# Table of volume per atom and density, crystals of two elements

This table covers 13 crystals of two elements. The columns give volume per atom and density, calculated with PBE in the unnamed code. No calculation is needed for the mean atomic mass. The formula gives it.

```
crystal            volume per atom (Å³)  mean atomic mass (u)  density (g/cm³)
WC (Fmmm)                          16.3                  97.9             9.98
HfH6 (P4/m)                         8.1                  26.4             5.42
IrC (wurtzite)                     12.4                 102.1            13.65
TlRh2 (CdI2 type)                  17.2                 136.7            13.17
MgS (P4_2/mbc)                     24.1                  28.2             1.94
MnAs (NiAs type)                   15.9                  64.9             6.77
Tl2B (I4/mcm)                      22.5                 139.9            10.34
Si5C3 (P3m1)                       12.0                  22.1             3.05
ScAl2 (CdI2 type)                  19.3                  33.0             2.84
CdO (wurtzite)                     16.9                  64.2             6.30
BC (Ima2)                           7.5                  11.4             2.53
RuC2 (P6/mmm)                      16.1                  41.7             4.31
CoO (R3m)                          12.2                  37.5             5.08
```

Where the density is higher, the mean atomic mass is mostly higher too. HfH6 and ScAl2 break the trend. The density is higher for HfH6 (5.42 g/cm³) than for ScAl2 (2.84 g/cm³). The mean atomic mass is lower for HfH6 (26.4 u) than for ScAl2 (33.0 u). Density is mean atomic mass divided by volume per atom. For ScAl2 the mean atomic mass is higher than for HfH6. But the volume per atom is 19.3 Å³ against 8.1 Å³. The larger volume makes ScAl2 the less dense crystal.